### Table of maximum shift of a host atom, maximum gap near the Fermi level, maximum atomic spin moment and outward shift of the neighbours for point defects in crystals that contain thorium

The maximum shift of a host atom, maximum gap near the Fermi level, maximum atomic spin moment and outward shift of the neighbours given here for 6 point defects in crystals that contain thorium are calculated values (r2SCAN, the unnamed code).

```
crystal    crystal structure                        defect  max. shift of a host atom (Å)  max. gap near the Fermi level (eV)  max. spin moment of an atom (μB)  mean outward shift of neighbours (Å)
ThCs2Cl6               P-3m1  Cs vacancy, cell of 26 atoms                            0.1                               5.165                              0.07                                 0.088
ThO2                    Pnma  Th vacancy, cell of 23 atoms                            0.5                               3.193                              0.87                                 0.181
ThSiO4              I4_1/amd  Th vacancy, cell of 35 atoms                            0.1                               4.322                              0.40                                 0.098
ThCl4               I4_1/amd  Cl vacancy, cell of 29 atoms                            1.6                               3.864                              0.25                                -0.291
ThNa2F6                P-62m  Na vacancy, cell of 26 atoms                            0.6                               7.321                              0.10                                -0.053
Th2SiGeO8              I-4m2  Si vacancy, cell of 47 atoms                            0.1                               3.826                              0.89                                 0.078
```

- Crystals with a larger maximum gap near the Fermi level tend to have a smaller maximum atomic spin moment, although not without exception.
- One deviation concerns the Th vacancy in ThSiO4 and the Cl vacancy in ThCl4: with 4.322 eV against 3.864 eV, the Th vacancy in ThSiO4 has the larger maximum gap near the Fermi level, yet its maximum atomic spin moment, 0.40 μB, is larger than the 0.25 μB of the Cl vacancy in ThCl4.
- The Cl vacancy in ThCl4 and the Si vacancy in Th2SiGeO8 have nearly the same maximum gap near the Fermi level (3.864 eV and 3.826 eV) but clearly different values of maximum atomic spin moment (0.25 μB and 0.89 μB).
- Among the listed crystals, the maximum atomic spin moment is largest for the Si vacancy in Th2SiGeO8 (0.89 μB) and smallest for the Cs vacancy in ThCs2Cl6 (0.07 μB).